Each row of the table is one of 9 films that contain nickel. The columns give the work function and density of states near the Fermi level from r2SCAN+rVV10 calculations. The unnamed code was used for all of them. The crystal structures were relaxed beforehand with PBE.

| crystal | crystal structure | film | work function (eV) | DOS within 0.2 eV of the Fermi level (states/eV per atom) |
|---|---|---|---|---|
| HfNi4As2(001) | P4_2/mnm | 3.8 Å | 4.7 | 1.0 |
| NiRu5(100) | Pmn2_1 | 8.1 Å | 4.6 | 1.4 |
| Ni2SiGe(010) | Pmc2_1 | 17.2 Å | 4.5 | 0.4 |
| Al2Ni3Cu3(11-20) | R-3m | 6.1 Å | 4.9 | 0.6 |
| Fe3Co2Ni(11-20) | P-3m1 | 8.0 Å | 4.9 | 0.6 |
| Ni3RuN(010) | C2/m | 8.9 Å | 5.0 | 0.9 |
| TiZn2Ni2Au(110) | P4mm | 4.2 Å | 4.4 | 0.7 |
| MnCo2Ni(110) | Pmm2 | 8.2 Å | 4.8 | 0.8 |
| Fe3CoNiPd(010) | Amm2 | 5.6 Å | 4.6 | 0.8 |

The density of states near the Fermi level and the work function show no clear relation in this table. The highest density of states near the Fermi level in the table is that of NiRu5(100). The lowest is that of Ni2SiGe(010).